The table below lists the net spin moment per atom, density and band gap of 11 crystals that contain calcium, calculated with PBEsol in VASP. No calculation was needed for the mean atomic mass, which is given by the formula.

| crystal | structure | net moment per atom (μB) | density (g/cm³) | mean atomic mass (u) | band gap (eV) |
|---|---|---|---|---|---|
| CaMnO2 | Pmmm | 1.24 | 4.355 | 31.75 | 0.0 |
| CaNiCl5 | C2/c | 0.04 | 2.959 | 39.43 | 0.0 |
| BaCaCr2O6 | P4/mmm | 0.39 | 5.669 | 37.74 | 0.0 |
| CaMnFeAs2 | I-4m2 | 0.50 | 5.990 | 60.14 | 0.0 |
| CaMn2AsP | I4mm | 0.61 | 5.439 | 51.17 | 0.0 |
| CaHoPd2 | Heusler | 0.91 | 8.369 | 104.46 | 0.0 |
| CaRuO3 | Imma | 0.28 | 5.582 | 37.83 | 0.0 |
| CaCoNiSb2 | I-4m2 | 0.13 | 6.781 | 80.24 | 0.0 |
| CaMnFeBi2 | I-4m2 | 0.99 | 8.508 | 113.76 | 0.0 |
| CaMn2S3 | P-3m1 | 1.60 | 3.746 | 41.02 | 0.0 |
| Ca2TiMn2O8 | C2/m | 0.46 | 4.011 | 28.15 | 1.0 |

The density ranges from 2.959 g/cm³ for CaNiCl5 to 8.508 g/cm³ for CaMnFeBi2. As a rule, the density tends to be higher where the mean atomic mass is higher. Compare CaNiCl5 and CaMnO2: CaNiCl5 has a higher mean atomic mass, 39.43 u against 31.75 u, and still its density of 2.959 g/cm³ is lower than the 4.355 g/cm³ of CaMnO2. Although the atoms of CaNiCl5 are heavier than those of CaMnO2, each one occupies 22.13 Å³ compared with 12.11 Å³. Since density is mean atomic mass over volume per atom, this larger volume is what makes CaNiCl5 the less dense crystal.